# Results for crystals that contain arsenic: shear modulus, elastic constant C33 and elastic constant C44

The following 10 crystals that contain arsenic were calculated with MACE-MPA-0+D3(BJ). The program was MACE. The table shows their shear modulus, elastic constant C33 and elastic constant C44. Such calculations do not settle whether these crystals can all be made. Some have only been described on paper.

| crystal | shear modulus (GPa) | C33 (GPa) | C44 (GPa) |
|---|---|---|---|
| Si3As2O9 (P6_3/m) | 29.07 | 40.44 | 20 |
| BAs (wurtzite) | 80.92 | 386.16 | 67 |
| InTl3CdAs4Se (R3m) | 11.51 | 72.61 | 10 |
| ZnAl4As4Se (R3m) | 33.96 | 148.86 | 29 |
| Al4As3PO16 (I-4) | 18.53 | 49.44 | 17 |
| In5AsP4 (I-4m2) | 26.66 | 90.76 | 38 |
| AlAs (wurtzite) | 32.96 | 171.92 | 28 |
| SbAsTe2Se (R3m) | 15.75 | 18.48 | 21 |
| GaAs (wurtzite) | 34.67 | 161.68 | 28 |
| Y4As2O3 (P-6m2) | 20.71 | 195.37 | 7 |

The elastic constant C44 spans a range from 7 GPa for Y4As2O3 to 67 GPa for BAs. A trend is visible. Crystals with a higher shear modulus mostly show a higher elastic constant C44.

Compare GaAs and In5AsP4. The shear modulus of GaAs is higher, at 34.67 GPa against 26.66 GPa. Yet its elastic constant C44 is lower: 28 GPa against 38 GPa. We may divide the table into two groups. The 3 crystals that contain oxygen have a mean elastic constant C44 of 15 GPa. The others have one of 32 GPa.